Calculated maximum atomic spin moment and density of states near the Fermi level are tabulated for 19 films with (110) faces. Calculations were done with LDA in FLEUR. The crystal structures had been relaxed with a different method, PBEsol, before these calculations.

```
crystal,crystal structure,film,max. spin moment of an atom (μB),DOS within 0.2 eV of the Fermi level (states/eV per atom)
MnFe2Ni2(110),–,"8 Å, Mn at the surface",3.02,1.417
TiFeRu2(110),–,"9 Å, Fe at the surface",2.86,0.882
FeRh2(110),–,"8 Å, Fe at the surface",2.91,1.457
Fe2CoNi(110),P4/mmm,8.1 Å,2.80,0.942
Co(110),–,"9 Å, Co at the surface",1.80,1.181
Fe2Co5(110),–,"9 Å, Fe at the surface",2.76,1.205
MnZn(110),CsCl type,4.2 Å,2.95,1.456
NiPt(110),–,"8 Å, Pt at the surface",0.67,1.769
AlFe(110),CsCl type,8.0 Å,1.76,1.097
Al5Fe2Ni7(110),–,"14 Å, Fe at the surface",2.86,0.706
RaMo2(110),–,"11 Å, Mo at the surface",0.00,7.251
V2MnFe(110),P4/mmm,4.0 Å,0.00,1.110
MnCo(110),CsCl type,9.9 Å,2.90,1.304
AlCo2Ru(110),–,"8 Å, Ru at the surface",1.01,1.335
Al2CoCu(110),P4/mmm,10.1 Å,0.00,0.596
Fe5Ru2(110),–,"14 Å, Ru at the surface",2.18,1.172
CoNi(110),P4/mmm,8.6 Å,1.83,1.395
Co5Pd2(110),–,"9 Å, Pd at the surface",1.73,1.172
Mn2CdSi(110),P4/mmm,7.7 Å,2.51,0.749
```

The density of states near the Fermi level and the maximum atomic spin moment appear unrelated here. AlFe(110) and V2MnFe(110) have nearly the same density of states near the Fermi level (1.097 states/eV per atom and 1.110 states/eV per atom), but their maximum atomic spin moment differs clearly: 1.76 μB against 0.00 μB.